The table below lists the minimum direct gap, formation energy and mean nearest-neighbour distance of 8 crystals that contain cadmium, calculated with PBE+D3(BJ) in GPAW 26.7.0.

| crystal | minimum direct gap (eV) | formation energy (eV/atom) | mean nearest-neighbour distance (Å) |
|---|---|---|---|
| CdPbTeSe (R3m) | 0.99 | -0.1807 | 2.7996 |
| CdSbS3 (C2/m) | 1.21 | -0.2877 | 2.4280 |
| Zn2CdTe3 (P6_3mc) | 0.92 | -0.3495 | 2.6620 |
| Cd2HgSeS2 (P3m1) | 0.22 | -0.5010 | 2.5531 |
| CdS (zinc blende) | 1.12 | -0.6987 | 2.5300 |
| CdGeI4 (Pm) | 2.22 | -0.7661 | 2.9990 |
| MgCdSeS (P3m1) | 1.29 | -0.9966 | 2.5044 |
| CaMgCd2Cl8 (P2/m) | 3.83 | -1.7287 | 2.6035 |

Start with the extremes: the formation energy is highest for CdPbTeSe, at -0.1807 eV/atom, and lowest for CaMgCd2Cl8, at -1.7287 eV/atom. Where the minimum direct gap is larger, the formation energy is usually lower. Cd2HgSeS2 and CdPbTeSe break the rule: CdPbTeSe has a larger minimum direct gap (0.99 eV against 0.22 eV) and still a higher formation energy (-0.1807 eV/atom against -0.5010 eV/atom).